**Band gap, density, minimum optical phonon frequency and mean nearest-neighbour distance of crystals of two elements**

For 7 crystals of two elements, the band gap, density, minimum optical phonon frequency and mean nearest-neighbour distance were calculated with r2SCAN+D3(BJ)-ATM using the unnamed plane-wave code, and the results are collected below.

| crystal | band gap (eV) | density (g/cm³) | min. optical phonon at Γ (cm⁻¹) | mean nearest-neighbour distance (Å) |
|---|---|---|---|---|
| HfS2 (CdI2 type) | 1.39 | 5.95 | 157 | 2.542 |
| MgTe (wurtzite) | 3.23 | 3.79 | 41 | 2.785 |
| GaS (P6_3mc) | 1.95 | 3.89 | 15 | 2.327 |
| InTe (P6_3/mmc) | 0.73 | 5.54 | 15 | 2.815 |
| SrF2 (fluorite) | 7.64 | 4.33 | 226 | 2.501 |
| HfSe2 (P2_1/c) | 0.87 | 8.12 | 54 | 2.660 |
| LiAl3 (Cu3Au type) | 0.00 | 2.32 | 232 | 2.814 |

No clear link between the density and the minimum optical phonon frequency shows up in these results.